# Computed distance to the site's neighbours and change in volume per atom across point defects in crystals that contain gallium

The distance to the site's neighbours and change in volume per atom of 13 point defects in crystals that contain gallium were computed in MACE at the MACE-MPA-0 level and are listed here.

```
crystal     crystal structure                      defect  mean distance to neighbours (Å)  change in volume (%)
Ga2Cu                  P4/mmm                    6.25% Si                            2.656                  -0.9
AlGaSbP                   R3m  Sn-doped, cell of 28 atoms                            2.762                   1.2
AlGa3Sb4                 P3m1  Ge-doped, cell of 32 atoms                            2.496                  -1.2
AlGaIn4P6                P3m1  As-doped, cell of 36 atoms                            2.530                   0.6
Ga2InP3                 I-4m2  Pb-doped, cell of 30 atoms                            2.690                   1.0
Ga3PN2                 P6_3mc                     8.33% C                            2.005                   0.1
GaN                  wurtzite                      25% Zn                            2.023                   2.0
GaAlSb2                    Cm                    12.5% Si                            2.458                  -3.3
Ga2SbP                  P-4m2                      25% Sn                            2.626                  -0.3
AlGa2In2N5               Imm2                       10% C                            2.063                   0.9
Al3GaO6                    R3  Hg-doped, cell of 40 atoms                            2.258                   3.0
GaBP2                     R3m  Pb-doped, cell of 28 atoms                            2.540                   2.6
Ti2GaC               P6_3/mmc                    12.5% Pb                            3.005                   1.9
```

The change in volume per atom ranges from -3.3 % for GaAlSb2 with 12.5% Si to 3.0 % for Hg-doped Al3GaO6. In this table, the change in volume per atom and the distance to the site's neighbours show no clear relation.